### Crystals of space group I4mm, elastic constant C13, volume per atom, elastic constant C33 and maximum zone-centre phonon frequency without LO shift

Calculated with PET-OMAD-S in UPET 0.3.1, the elastic constant C13, volume per atom, elastic constant C33 and maximum zone-centre phonon frequency without LO shift of 13 crystals of space group I4mm are listed here.

\begin{tabular}{lrrrr}
\hline
crystal & C13 (GPa) & volume per atom (Å³) & C33 (GPa) & max. phonon at Γ, no LO shift (cm⁻¹) \\
\hline
Ba3Zr2Te3S4 & 26.18 & 30.8 & 54 & 418 \\
WSnS5 & 4.82 & 29.4 & 7 & 524 \\
SrMg2AlIn & 28.20 & 26.1 & 69 & 278 \\
SrMg2ZnIn & 30.59 & 25.3 & 57 & 229 \\
SrAgGe3 & 48.89 & 21.4 & 91 & 210 \\
SrAuGe3 & 54.61 & 21.2 & 98 & 216 \\
SrCuGe3 & 47.51 & 19.5 & 110 & 214 \\
GaCuAg & 98.04 & 14.4 & 133 & 172 \\
AlCuAg & 103.80 & 14.1 & 155 & 256 \\
PtMoSi & 220.56 & 14.1 & 312 & 327 \\
MoSiGe & 91.73 & 14.0 & 412 & 346 \\
Nb2VCN2 & 118.47 & 10.1 & 581 & 658 \\
TiTaVC3 & 112.95 & 9.9 & 615 & 741 \\
\hline
\end{tabular}

As a rule, though not in every case, the crystals with a higher elastic constant C33 also have a higher elastic constant C13. The tendency fails for MoSiGe and AlCuAg: elastic constant C33 412 GPa against 155 GPa, elastic constant C13 91.73 GPa against 103.80 GPa. The crystal with the higher elastic constant C33, MoSiGe, has the lower elastic constant C13. TiTaVC3 and PtMoSi are also an exception: TiTaVC3 has the higher elastic constant C33 (615 GPa against 312 GPa), yet its elastic constant C13 is lower (112.95 GPa against 220.56 GPa). The highest elastic constant C13 is that of PtMoSi, at 220.56 GPa, and the lowest is that of WSnS5, at 4.82 GPa.